The table lists the band gap, ionisation energy and electron affinity of 17 films that contain gallium, calculated with PBE+D3(BJ) in GPAW. The crystal structures come from an earlier relaxation with PBEsol.

| crystal | crystal structure | film | band gap (eV) | ionisation energy (eV) | electron affinity (eV) |
|---|---|---|---|---|---|
| Al2GaAs2P(11-20) | P3m1 | 4.0 Å | 1.887 | 5.59 | 3.71 |
| Al3GaO6(11-20) | R-3 | 9.7 Å | 3.102 | 7.39 | 4.29 |
| AlGa2N3(010) | Imm2 | 18.9 Å | 2.227 | 5.88 | 3.65 |
| Ga2AsP(010) | Cm | 5.9 Å | 0.954 | 5.46 | 4.51 |
| GaAgTeSe(11-20) | P3m1 | 9.6 Å | 0.833 | 5.24 | 4.41 |
| GaInP2(11-20) | R3m | 4.0 Å | 1.912 | 5.43 | 3.51 |
| GaInAsN(11-20) | P3m1 | 5.6 Å | 0.508 | 5.05 | 4.55 |
| Ga2PN(11-20) | P3m1 | 7.0 Å | 1.162 | 5.28 | 4.12 |
| AlGaInP3(010) | Imm2 | 7.9 Å | 1.219 | 5.38 | 4.16 |
| GaP(10-10) | wurtzite | 13.3 Å | 1.390 | 5.17 | 3.78 |
| GaInN2(11-20) | P3m1 | 8.4 Å | 0.792 | 5.39 | 4.60 |
| GaInO3(100) | C2/m | 12.7 Å | 1.781 | 6.76 | 4.98 |
| GaSb(10-10) | wurtzite | 3.7 Å | 1.220 | 4.90 | 3.68 |
| AlGaInSb3(010) | Imm2 | 4.4 Å | 0.860 | 4.85 | 3.99 |
| GaAlAs2(11-20) | R3m | 14.0 Å | 0.781 | 5.11 | 4.33 |
| GaAlSb2(11-20) | R3m | 8.7 Å | 0.688 | 4.53 | 3.85 |
| Ga3SbAsP(11-20) | P3m1 | 8.1 Å | 0.920 | 4.76 | 3.84 |

The band gap is largest for Al3GaO6(11-20) and smallest for GaInAsN(11-20), at 3.102 eV and 0.508 eV. As a rule, where the ionisation energy is higher, the band gap is larger too. Exceptions exist. For GaInN2(11-20), the ionisation energy is 5.39 eV and the band gap 0.792 eV, for GaSb(10-10) they are 4.90 eV and 1.220 eV, so the ionisation energy of GaInN2(11-20) is higher while its band gap is smaller.